Listed below are 11 crystals that contain scandium together with their density, longitudinal speed of sound and transverse speed of sound, each obtained from a MACE-MPA-0 calculation in MACE 0.3.16.

```
crystal        structure  density (g/cm³)  longitudinal speed of sound (km/s)  transverse speed of sound (km/s)
Sc4CN3             Pm-3m            4.047                                9.23                              5.69
ScAl4Ga3N8            Cm            4.276                                8.24                              4.67
ScAl2InO6          P-3m1            4.702                                8.16                              4.49
Sc2AlRuO6            R-3            4.857                                7.14                              3.68
Sc2HfGeO7             Cm            4.922                                6.10                              2.94
LuScAl2O6           P3m1            5.093                                5.29                              3.02
Sc2AlInN4           P2/m            5.350                                8.31                              4.79
KScHf2O6            C2/m            5.522                                5.24                              2.83
Sc2TaNbO8             P1            5.616                                6.64                              3.52
NaLiSc2Hf4O12         Pm            7.148                                6.15                              3.54
ScGaBi2O6             R3            7.746                                4.34                              2.30
```

The longitudinal speed of sound and the density broadly move in opposite directions: entries whose longitudinal speed of sound is higher mostly have a density that is lower. An exception is Sc2AlInN4 compared with Sc2AlRuO6: although the longitudinal speed of sound of Sc2AlInN4 is higher (8.31 km/s against 7.14 km/s), its density is higher (5.350 g/cm³ against 4.857 g/cm³).